### Values of elastic constant C44, longitudinal speed of sound and maximum zone-centre phonon frequency without LO shift obtained for crystals that contain nitrogen

The table below lists the elastic constant C44, longitudinal speed of sound and maximum zone-centre phonon frequency without LO shift of 9 crystals that contain nitrogen, as calculated with PET-OMAD-S in UPET.

| crystal | C44 (GPa) | longitudinal speed of sound (km/s) | max. phonon at Γ, no LO shift (cm⁻¹) |
|---|---|---|---|
| YSc4N5 (R-3m) | 156 | 9.136 | 643.42 |
| TiAlN2 (P4/mmm) | 163 | 9.902 | 602.45 |
| ZrHfAlN3 (I4mm) | 145 | 7.254 | 645.18 |
| TiWCN (R3m) | 204 | 6.895 | 717.78 |
| AlN (rock salt) | 299 | 11.554 | 451.73 |
| Si5SnN8 (I-4) | 153 | 9.451 | 968.03 |
| HfN (NiAs type) | 139 | 5.663 | 633.99 |
| Zr2HfNbN4 (P-6m2) | 133 | 6.835 | 638.22 |
| Hf5GeN8 (F-43m) | 107 | 5.860 | 809.44 |

Crystals with a higher elastic constant C44 tended to have a higher longitudinal speed of sound as well. Compared with Si5SnN8, TiWCN had a higher elastic constant C44, 204 GPa against 153 GPa, and yet a lower longitudinal speed of sound, 6.895 km/s against 9.451 km/s, contrary to the tendency. No crystal in the table exceeded AlN in elastic constant C44 (299 GPa), and none fell below Hf5GeN8 (107 GPa).